## Elastic constant C12, Debye temperature and mean nearest-neighbour distance of crystals that contain tin

Below are 11 crystals that contain tin with their elastic constant C12, Debye temperature and mean nearest-neighbour distance. The values come from SevenNet-l3i5 calculations run in SevenNet.

| crystal | C12 (GPa) | elastic Debye temperature (K) | mean nearest-neighbour distance (Å) |
|---|---|---|---|
| Si4SnC5 (P3m1) | 149.85 | 752.51 | 1.9123 |
| ZrSi2SnO8 (I-4m2) | 57.41 | 623.92 | 1.7269 |
| Si3Sn (P-4m2) | 34.58 | 353.14 | 2.4529 |
| ZnCdSn2O4 (P4/mmm) | 105.06 | 283.24 | 2.4127 |
| Ni3CuSn2 (P6/mmm) | 109.37 | 277.08 | 2.5909 |
| NiPt2Sn (P4/mmm) | 152.21 | 246.12 | 2.8057 |
| SnS (rock salt) | 25.54 | 239.25 | 2.9224 |
| ZnCdNiSn (P3m1) | 46.06 | 178.14 | 2.5586 |
| SnO2 (P3_221) | 10.86 | 155.42 | 1.9693 |
| CaSn3 (Cu3Au type) | 39.35 | 127.99 | 3.3789 |
| PtSn (CsCl type) | 114.21 | 38.63 | 2.9275 |

Crystals with a larger mean nearest-neighbour distance tend to have a lower Debye temperature. Compare Ni3CuSn2 with SnO2. With 2.5909 Å against 1.9693 Å, Ni3CuSn2 has the larger mean nearest-neighbour distance. Its Debye temperature, however, is higher, at 277.08 K against 155.42 K.

NiPt2Sn and ZnCdNiSn form a further exception. For NiPt2Sn the mean nearest-neighbour distance is 2.8057 Å and for ZnCdNiSn it is 2.5586 Å, so NiPt2Sn has the larger mean nearest-neighbour distance. Even so, the Debye temperature of NiPt2Sn, 246.12 K, is higher than that of ZnCdNiSn, 178.14 K. At one end of the Debye temperature column stands Si4SnC5 with 752.51 K. At the other end stands PtSn with 38.63 K. Taken as a group, the 3 crystals that contain silicon have a mean Debye temperature of 576.52 K. The remaining crystals have a mean of 193.23 K.